The table lists work function, mean nearest-neighbour distance and net spin moment per atom for 10 sheets that contain vanadium, all calculated with PBE in SIESTA.

```
crystal	work function (eV)	mean nearest-neighbour distance (Å)	net moment per atom (μB)
VSnS4	6.07	2.44	0.14
HfVS4	5.96	2.44	0.17
VCrCl6	5.89	2.37	0.62
VCl3	5.75	2.39	0.50
HfVSe4	5.62	2.60	0.19
ZrVSe2S2	5.61	2.49	0.18
HfVSe2S2	5.61	2.49	0.18
VPtSe2S2	5.56	2.46	0.19
VSnSe3S	5.45	2.50	0.13
VAlTe4	4.97	2.77	0.00
```

- Of the crystals listed, VSnS4 had the largest work function, 6.07 eV, and VAlTe4 the smallest work function, 4.97 eV.
- On the whole, a larger work function went with a smaller mean nearest-neighbour distance in this table.
- HfVSe4 and VPtSe2S2 did not fit the tendency. HfVSe4 had the larger work function, 5.62 eV against 5.56 eV, and still the larger mean nearest-neighbour distance, 2.60 Å against 2.46 Å.